# Crystals of space group P-6m2: elastic constant C44 and Poisson's ratio

For each of 9 crystals of space group P-6m2, the table shows the elastic constant C44 and Poisson's ratio. These figures were computed with PET-OMAD-S, using UPET.

| crystal | C44 (GPa) | Poisson's ratio |
|---|---|---|
| NbW2CN2 | 209.4 | 0.255 |
| NbVN2 | 199.9 | 0.220 |
| HfNbC2 | 14.6 | 0.367 |
| Sc3Hf | 28.8 | 0.278 |
| HfTi2NbN4 | 116.8 | 0.267 |
| In2Bi3Sb | 20.6 | 0.435 |
| HfNbN2 | 126.6 | 0.278 |
| ZrHfN2 | 140.3 | 0.239 |
| MgCdAsCl | 15.8 | 0.356 |

As a rule here, the elastic constant C44 is lower in crystals whose Poisson's ratio is higher. Not every crystal fits. NbW2CN2 has the higher Poisson's ratio (0.255, against 0.220 for NbVN2) but the higher elastic constant C44 (209.4 GPa, against 199.9 GPa).